Survey of crystals that contain calcium with respect to volume per atom and density

For 13 crystals that contain calcium, the volume per atom and density were calculated with PBE using the unnamed code. The results are collected in the following table. The mean atomic mass requires no calculation of the crystal, as it is fixed by the chemical formula.

| crystal | volume per atom (Å³) | mean atomic mass (u) | density (g/cm³) |
|---|---|---|---|
| Ca2Ti2N (P-3m1) | 20.8 | 38 | 3.04 |
| Ca3Zr2N (P4/mmm) | 31.4 | 53 | 2.79 |
| Ca4As3 (P-62m) | 36.9 | 55 | 2.47 |
| CaGaF3 (P4/nmm) | 16.2 | 33 | 3.41 |
| NaCa2H2 (P6/mmm) | 30.9 | 21 | 1.13 |
| Ca2Sc (cubic Laves) | 36.2 | 42 | 1.92 |
| CaAlBrCl3 (Cmmm) | 47.2 | 42 | 1.48 |
| Ca2Be (P6/mmm) | 25.7 | 30 | 1.92 |
| CaF2 (fluorite) | 13.9 | 26 | 3.10 |
| Ca2C (P6_3/mmc) | 25.8 | 31 | 1.98 |
| Ca3C8 (P6/mmm) | 9.6 | 20 | 3.40 |
| Ca3As2 (P6/mmm) | 41.3 | 54 | 2.17 |
| CaO (I-43m) | 22.7 | 28 | 2.05 |

The largest volume per atom in the table belongs to CaAlBrCl3 (47.2 Å³), the smallest to Ca3C8 (9.6 Å³). A higher mean atomic mass mostly goes together with a larger volume per atom in this table. Not every pair follows the trend, however. CaGaF3 has a higher mean atomic mass than NaCa2H2, with 33 u compared with 21 u, but its volume per atom of 16.2 Å³ is smaller than the 30.9 Å³ of NaCa2H2.